## Young's modulus and lattice parameter a in crystals of space group Pmmm that contain platinum

The table below lists 10 crystals of space group Pmmm that contain platinum. For each crystal it gives the Young's modulus and lattice parameter a. All values were calculated with PET-OMat-S in UPET.

```
crystal     Young's modulus (GPa)  a (Å)
PtRu5                       425.2   2.70
CrFePt2                     298.7   2.67
FeNi2Pt3                    215.8   2.72
Al8Ni6CuPt                  166.0   2.92
Zn2NiPt                     164.9   2.82
AlNiAgPt                    164.3   3.74
Mn6CuPt5                    143.2   2.90
Mn2Zn4FePt                  140.6   2.75
Co3PtSi8                    132.4   3.85
Zn4AuPd2Pt                  126.5   3.59
```

There is a tendency in the table. Crystals with a larger lattice parameter a generally show a lower Young's modulus. It holds for most crystals, but not necessarily for all. Not every crystal follows this trend. Compare Al8Ni6CuPt with Mn2Zn4FePt. Al8Ni6CuPt has the larger lattice parameter a of the two, 2.92 Å against 2.75 Å. Yet its Young's modulus is higher, 166.0 GPa against 140.6 GPa. Some crystals contain iron. There are 3 of them. On average, their lattice parameter a is 2.71 Å. For the others, the average is 3.22 Å.